## Calculated density, mean nearest-neighbour distance and refractive index at 193 nm for crystals that contain manganese

VASP calculations with r2SCAN gave the density, mean nearest-neighbour distance and refractive index at 193 nm of the 11 crystals that contain manganese set out in the table.

| crystal | structure | density (g/cm³) | mean nearest-neighbour distance (Å) | refractive index at 193 nm |
|---|---|---|---|---|
| Mn4In5Ni | P4/mmm | 7.914 | 2.866 | 1.0 |
| MnNi6Sn | P4/mmm | 9.169 | 2.522 | 1.3 |
| V2MnGa2Ni3 | Pn-3m | 8.316 | 2.483 | 1.5 |
| VMnGaNi | F-43m | 8.237 | 2.485 | 1.5 |
| Mn4Ga5Ni | P4/mmm | 7.859 | 2.615 | 1.8 |
| Mn2FeNiO6 | R3 | 5.558 | 1.926 | 1.8 |
| Mn4Al5Ni | P4/mmm | 5.248 | 2.589 | 1.9 |
| Mn4Al5Co | P4/mmm | 5.292 | 2.572 | 2.0 |
| Mn3WO6 | R-3 | 6.229 | 1.973 | 2.1 |
| Mn3MoO6 | R-3 | 5.124 | 1.971 | 2.1 |
| Mn3TeO6 | R-3 | 5.332 | 1.983 | 2.5 |

By and large, the density falls as the refractive index at 193 nm rises. Crystals whose refractive index at 193 nm is higher tend to have a density that is lower. Compare Mn3WO6 and Mn4Al5Ni. Although Mn3WO6 has the higher refractive index at 193 nm (2.1, with 1.9 for Mn4Al5Ni), its density is higher, at 6.229 g/cm³ against 5.248 g/cm³.

The refractive index at 193 nm drops steadily down the group in Mn4Al5Ni 1.9, Mn4Ga5Ni 1.8, Mn4In5Ni 1.0, the rest of the formula staying the same. The refractive index at 193 nm is highest for Mn3TeO6 (2.5) and lowest for Mn4In5Ni (1.0).